VASP calculations with r2SCAN give the cohesive energies of the 11 crystals that contain zinc listed here. Unlike the other columns, the mean atomic mass is fixed by the formula alone.

\begin{tabular}{lrr}
\hline
crystal & cohesive energy (eV/atom) & mean atomic mass (u) \\
\hline
CaZnO2 (P-4m2) & 4.6 & 34.4 \\
ZnGeO3 (R3c) & 4.4 & 37.2 \\
ZnAlPSe (R3m) & 3.5 & 50.6 \\
ZnSiO3 (R3c) & 5.2 & 28.3 \\
HgZnTe2 (P-4m2) & 2.0 & 130.3 \\
ZnAlSbSe (R3m) & 3.1 & 73.3 \\
ZnCN2 (R-3m) & 4.8 & 26.4 \\
ZnCdSeS (Pmm2) & 2.8 & 72.2 \\
ZnCdO2 (P-4m2) & 3.4 & 52.4 \\
ZnBeSe2 (R3m) & 3.4 & 58.1 \\
SrZn2O3 (Immm) & 4.3 & 44.4 \\
\hline
\end{tabular}

Among these crystals, ZnSiO3 shows the highest cohesive energy and HgZnTe2 the lowest, with 5.2 eV/atom and 2.0 eV/atom. Cohesive energy and mean atomic mass tend to move in opposite directions across the table. An exception is ZnSiO3: its cohesive energy is higher than that of ZnCN2 (5.2 eV/atom against 4.8 eV/atom), yet its mean atomic mass is higher (28.3 u against 26.4 u). A mean cohesive energy of 4.4 eV/atom holds for the 5 crystals that contain oxygen, compared with 3.3 eV/atom for the others.